For 12 crystals of space group Cmmm, the Young's modulus and bulk modulus have been calculated with MACE-MPA-0, using MACE 0.3.16. The results are collected in the table below.

```
crystal      Young's modulus (GPa)  bulk modulus (GPa)
Na6AgAuO4                       41                  36
Cr2SO9                         128                  96
La2YTaO7                       184                 140
Mn3Co2IrGe6                    193                 141
IrSnO4                         218                 194
NbCrO4                         237                 210
HfTiC                          240                 182
Ge3PbO8                        242                 172
Co5W2Mo                        276                 240
TaW5                           354                 348
WSiGe                          394                 229
Ta5NbC6                        533                 377
```

Crystals with a higher Young's modulus tend to have a higher bulk modulus as well, although the relation is not strict. Ge3PbO8 and IrSnO4 form an exception: the higher Young's modulus belongs to Ge3PbO8 (242 GPa, compared with 218 GPa), whereas its bulk modulus (172 GPa) is lower than that of IrSnO4 (194 GPa).